## Elastic constant C13, density and formation energy for a set of crystals of space group P-3m1 that contain nitrogen

This table lists 11 crystals of space group P-3m1 that contain nitrogen with their elastic constant C13, density and formation energy. All values were calculated with PBE in the unnamed plane-wave code.

| crystal | C13 (GPa) | density (g/cm³) | formation energy (eV/atom) |
|---|---|---|---|
| HfMoCN | 221.89 | 10.84 | −0.423 |
| TaRuN2 | 219.31 | 12.35 | −0.238 |
| WMo3N4 | 208.29 | 10.82 | −0.321 |
| TiMo2N3 | 194.62 | 7.85 | −0.771 |
| HfMoN2 | 173.67 | 11.38 | −0.791 |
| TiTaN2 | 160.65 | 10.22 | −1.173 |
| ZrTaN2 | 140.47 | 10.65 | −1.099 |
| Sc2VN3 | 115.54 | 4.88 | −1.591 |
| YGa2N3 | 81.60 | 6.55 | −0.429 |
| YIn2N3 | 80.28 | 7.34 | −0.347 |
| YAl2N3 | 80.18 | 4.86 | −1.116 |

As a tendency, density and elastic constant C13 rise together. Entries with a higher density generally show a higher elastic constant C13. Against this tendency, HfMoN2 has a higher density than WMo3N4 (11.38 g/cm³ against 10.82 g/cm³) but a lower elastic constant C13 (173.67 GPa against 208.29 GPa).